## Results for crystals of space group R-3m: density of states near the Fermi level and Fermi velocity

Calculations with r2SCAN+rVV10 in VASP yield the density of states near the Fermi level and Fermi velocity for 20 crystals of space group R-3m. These values make up the table. The structures used here come from an earlier relaxation with PBEsol. The mean atomic mass is not a result of the calculations. It follows directly from the formula.

| crystal | mean atomic mass (u) | DOS within 0.2 eV of the Fermi level (states/eV per atom) | mean Fermi velocity (×10⁵ m/s) |
|---|---|---|---|
| NaPrS2 | 57.01 | 2.06 | 0.45 |
| LiTiO2 | 21.70 | 0.53 | 2.90 |
| NaTiS2 | 33.74 | 0.60 | 3.24 |
| TlAuO2 | 108.34 | 0.29 | 3.38 |
| FeNi2Pt | 92.08 | 0.97 | 3.52 |
| FeNi2Au | 92.55 | 0.86 | 3.91 |
| CoRu | 80.00 | 1.25 | 4.09 |
| FePd | 81.13 | 0.79 | 4.19 |
| TiTa | 114.41 | 1.35 | 4.41 |
| FePt | 125.46 | 0.71 | 4.91 |
| TiMoN2 | 42.96 | 0.51 | 5.54 |
| TiMoC2 | 41.96 | 0.30 | 5.61 |
| TiNbC2 | 41.20 | 0.30 | 6.59 |
| ZrNbC2 | 52.04 | 0.30 | 6.74 |
| Al3Ni | 34.91 | 0.29 | 7.03 |
| Nb2CN | 52.96 | 0.29 | 7.61 |
| Al2NiAg | 55.13 | 0.35 | 7.65 |
| ZrTaC2 | 74.05 | 0.26 | 7.80 |
| LiMg | 15.62 | 0.37 | 9.38 |
| MgAg | 66.09 | 0.29 | 11.94 |

Of all crystals in the table, NaPrS2 has the highest density of states near the Fermi level, at 2.06 states/eV per atom. The lowest density of states near the Fermi level belongs to ZrTaC2, at 0.26 states/eV per atom. Crystals with a higher Fermi velocity tend to have a lower density of states near the Fermi level. TiTa and LiTiO2 form an exception. The Fermi velocity of TiTa (4.41 ×10⁵ m/s) is higher than that of LiTiO2 (2.90 ×10⁵ m/s). Even so, the density of states near the Fermi level of TiTa (1.35 states/eV per atom) is higher than that of LiTiO2 (0.53 states/eV per atom). A further exception appears when TiMoN2 is compared with TlAuO2. Here TiMoN2 shows the higher Fermi velocity (5.54 ×10⁵ m/s against 3.38 ×10⁵ m/s). Yet its density of states near the Fermi level of 0.51 states/eV per atom is higher than the 0.29 states/eV per atom found for TlAuO2. Of the crystals in the table, 5 contain carbon. Their density of states near the Fermi level averages 0.29 states/eV per atom, against 0.75 states/eV per atom for the others.